For 10 crystals of space group P-43m, we report the density and heat capacity at 300 K as obtained from calculations with PBEsol, run in VASP.

```
crystal      density (g/cm³)  isobaric heat capacity at 300 K (J/(K·mol of atoms))
BeHg3S4                 6.95                                                 22.46
MgHg3Te4                6.87                                                 24.30
GaB3As4                 5.31                                                 19.48
Mg4Ag3AuSb4             6.79                                                 24.72
InB3P4                  3.85                                                 18.29
Mg4Ag3PdSb4             6.39                                                 24.60
Zn4SeS3                 4.53                                                 22.92
In4P3N                  5.20                                                 22.22
BeHg3Te4                7.51                                                 23.84
Si4GeC3                 3.64                                                 17.12
```

Among the crystals listed, the highest heat capacity at 300 K belongs to Mg4Ag3AuSb4 (24.72 J/(K·mol of atoms)) and the lowest heat capacity at 300 K to Si4GeC3 (17.12 J/(K·mol of atoms)). Across the table, crystals with a higher heat capacity at 300 K tend to have a higher density as well, although the trend is not strict. An example that runs the other way is Mg4Ag3AuSb4, whose heat capacity at 300 K of 24.72 J/(K·mol of atoms) is higher than the 23.84 J/(K·mol of atoms) of BeHg3Te4, while its density, 6.79 g/cm³, is lower than the 7.51 g/cm³ found for BeHg3Te4. The heat capacity at 300 K hardly separates BeHg3S4 (22.46 J/(K·mol of atoms)) from In4P3N (22.22 J/(K·mol of atoms)), while the density does: 6.95 g/cm³ against 5.20 g/cm³.